Listed here are 11 crystals of space group R32 with their volume per atom, effective electron mass and band gap. The values were calculated with r2SCAN, using VASP 6.6.1. The mean atomic mass requires no calculation beyond the formula itself.

\begin{tabular}{lrrrr}
\hline
crystal & volume per atom (Å³) & mean atomic mass (u) & electron mass (mₑ) & band gap (eV) \\
\hline
BaSc2B2O7 & 17.80 & 30.07 & 0.638 & 4.6 \\
SrAl2SnO6 & 10.41 & 35.63 & 0.323 & 1.2 \\
HgSiO3 & 10.69 & 55.33 & 0.198 & 0.6 \\
KBe2BCl2O3 & 16.40 & 20.76 & 0.488 & 6.4 \\
Mg3Zn3SeO5 & 13.04 & 35.67 & 0.225 & 1.4 \\
MgAl2SnO6 & 9.51 & 29.30 & 0.362 & 2.3 \\
LaYAl2O6 & 10.53 & 37.78 & 1.174 & 5.1 \\
Ga7Te10 & 32.55 & 103.77 & 0.746 & 1.2 \\
CaAl2SnO6 & 9.98 & 30.87 & 0.347 & 1.7 \\
SrTiAl2O6 & 10.07 & 28.54 & 1.511 & 2.1 \\
SrSc2B2O7 & 16.62 & 25.93 & 0.621 & 4.9 \\
\hline
\end{tabular}

The band gap ranges from 0.6 eV for HgSiO3 to 6.4 eV for KBe2BCl2O3. There is a general tendency for the band gap to be smaller in crystals with a higher mean atomic mass. Compared with SrTiAl2O6, LaYAl2O6 has the higher mean atomic mass (37.78 u against 28.54 u) and yet the larger band gap (5.1 eV against 2.1 eV).